Computed minimum direct gap and volume per atom for crystals that contain molybdenum

All values of minimum direct gap and volume per atom in the table refer to 15 crystals that contain molybdenum and were computed with tblite at the GFN1-xTB level.

| crystal | minimum direct gap (eV) | volume per atom (Å³) |
|---|---|---|
| WMoSe2S2 (R3m) | 1.3 | 18.18 |
| W3MoSe4S4 (P3m1) | 1.0 | 17.97 |
| WMo3Se8 (P-6m2) | 1.1 | 19.74 |
| W3MoSe3S5 (Pm) | 1.6 | 17.77 |
| WMoSe4 (Pmma) | 1.4 | 19.33 |
| W3MoSe3S5 (Cm) | 1.5 | 17.82 |
| ZrMoS5 (Pm) | 0.5 | 25.18 |
| W2Mo2Se3S5 (P3m1) | 0.7 | 18.05 |
| W3MoS8 (Imm2) | 1.6 | 17.16 |
| WMoS4 (Pm) | 1.8 | 17.18 |
| W3MoSe12 (P4) | 0.4 | 26.23 |
| W2MoS6 (Cm) | 1.8 | 17.07 |
| WMoS4 (P-3m1) | 1.0 | 17.29 |
| W3MoSe5S3 (P3m1) | 0.9 | 18.27 |
| ZrMoS5 (I4mm) | 0.2 | 34.07 |

Across the table, the minimum direct gap generally runs opposite to the volume per atom: where the volume per atom is larger, the minimum direct gap is usually smaller. Not all pairs follow the trend. For WMo3Se8, the volume per atom is larger than for W2Mo2Se3S5 (19.74 Å³ against 18.05 Å³), while the minimum direct gap of WMo3Se8 (1.1 eV) is larger than that of W2Mo2Se3S5 (0.7 eV).

The volume per atom of W3MoSe3S5 (Pm) (17.77 Å³) is close to that of W2Mo2Se3S5 (18.05 Å³), yet the two differ markedly in minimum direct gap, with 1.6 eV against 0.7 eV. The largest volume per atom in the table is found for ZrMoS5 (I4mm), at 34.07 Å³, and the smallest for W2MoS6, at 17.07 Å³. Some of these crystals exist only on paper, and calculations of this kind cannot show whether all of them can be made.